### The density, volume per atom and formation energy of crystals that contain niobium

With vdW-DF-C09 in SIESTA, the density, volume per atom and formation energy were calculated for 14 crystals that contain niobium. The results are listed in the table. Unlike the other columns, the mean atomic mass is taken from the formula. No calculation is needed for it.

```
crystal,density (g/cm³),volume per atom (Å³),mean atomic mass (u),formation energy (eV/atom)
TiNbV2O8 (C2/m),4.908,10.45,30.9,-2.964
Li2NbSbO6 (R-3),5.035,10.70,32.5,-2.258
NbFeO4 (I-4m2),4.795,12.28,35.5,-2.148
Na2NbSbO6 (R-3),4.963,11.93,35.7,-2.249
TaNb2PO10 (Pm),5.085,13.01,39.8,-2.539
TiNb7N8 (Pmmm),8.021,10.48,50.6,-1.566
ZrNb7N8 (Pmmm),8.222,10.78,53.4,-1.561
BaNb2SnO6 (P4/mmm),6.658,13.41,53.8,-2.717
HfNb7N8 (Pmmm),9.093,10.74,58.8,-1.558
NbVNi6 (C2/m),9.041,11.39,62.0,-0.294
TaNbN2 (P-6m2),11.674,10.73,75.5,-1.636
Nb3AlCuMo3 (Pmm2),8.701,15.68,82.1,-0.007
Nb6InCd (Pm-3),8.951,18.20,98.1,0.108
Nb3In (Pm-3n),8.906,18.34,98.4,0.027
```

Of all entries, the formation energy of Nb6InCd is highest (0.108 eV/atom). That of TiNbV2O8 is lowest (−2.964 eV/atom). On the whole, the formation energy is higher in crystals whose mean atomic mass is higher. The trend is not without exceptions. Against this tendency, the formation energy of BaNb2SnO6 (−2.717 eV/atom) is lower than that of NbFeO4 (−2.148 eV/atom), although BaNb2SnO6 has a higher mean atomic mass (53.8 u against 35.5 u). The same kind of deviation is also seen when TaNbN2 is compared with ZrNb7N8. A higher mean atomic mass is computed for TaNbN2 (75.5 u against 53.4 u). Even so, a lower formation energy is computed for TaNbN2 (−1.636 eV/atom) than for ZrNb7N8 (−1.561 eV/atom). A steady rise in formation energy is seen down the group: TiNb7N8 −1.566 eV/atom, ZrNb7N8 −1.561 eV/atom, HfNb7N8 −1.558 eV/atom. Only one element is changed.